In this exercise we work with 12 crystals that contain tungsten, whose formation energy, density and mean nearest-neighbour distance were computed at the SevenNet-l3i5 level in SevenNet.

```
crystal	structure	formation energy (eV/atom)	density (g/cm³)	mean nearest-neighbour distance (Å)
Ir4W	I4/m	-0.248	21.4	2.7242
TaW	Cmmm	-0.082	17.7	2.7898
CoW	R-3m	0.069	15.0	2.6251
CuW	Pmma	0.332	14.8	2.6149
WMoN	I4_1md	-0.192	13.3	2.0849
Pd3Rh5W	Imm2	-0.073	12.7	2.7036
Co2ReWP2	Pmn2_1	-0.454	12.6	2.2542
Ag3W	I4/mmm	0.844	12.1	2.8872
NbWCN	Fdd2	-0.464	11.5	2.2043
Al4Ni2W3	C222	-0.010	10.0	2.5616
VWMoSi6	Fmm2	-0.432	6.9	2.5823
Al12W	Im-3	-0.110	3.9	2.7348
```

The density ranges from 3.9 g/cm³ for Al12W up to 21.4 g/cm³ for Ir4W. For this set, knowing density tells us little about mean nearest-neighbour distance.